Below are 12 films that contain gold with their surface energy, work function and mean nearest-neighbour distance, each calculated with PBEsol using GPAW 26.7.0.

| crystal | crystal structure | film | surface energy (J/m²) | work function (eV) | mean nearest-neighbour distance (Å) |
|---|---|---|---|---|---|
| BeAu(001) | P2_13 | 11.6 Å | 1.32 | 4.8 | 2.40 |
| CuAu2Sn(110) | P4mm | 5.0 Å | 0.71 | 4.8 | 2.72 |
| ScAuGe(10-10) | P6_3mc | 7.5 Å | 1.65 | 4.8 | 2.66 |
| CuAuSn2(010) | Imm2 | 10.5 Å | 1.16 | 4.6 | 2.64 |
| GaAu(001) | Pnma | 12.7 Å | 1.10 | 4.4 | 2.60 |
| Mn2Au5(100) | C2/m | 9.0 Å | 1.48 | 4.7 | 2.73 |
| AuS(10-10) | wurtzite | 6.6 Å | 0.24 | 5.8 | 2.35 |
| AgAu2Sn(001) | Cmcm | 4.9 Å | 0.70 | 4.6 | 2.91 |
| MgTiAu2Ge2(11-20) | R3m | 8.6 Å | 1.37 | 4.5 | 2.62 |
| NiAu3(111) | Cu3Au type | 9.2 Å | 1.14 | 5.4 | 2.73 |
| In8CuAu(010) | C222 | 6.0 Å | 0.52 | 4.0 | 2.73 |
| In4CuAu(100) | I422 | 13.6 Å | 0.74 | 4.1 | 2.75 |

The surface energy and the mean nearest-neighbour distance do not show any clear connection across these crystals. The surface energy spans from 0.24 J/m² for AuS(10-10) to 1.65 J/m² for ScAuGe(10-10).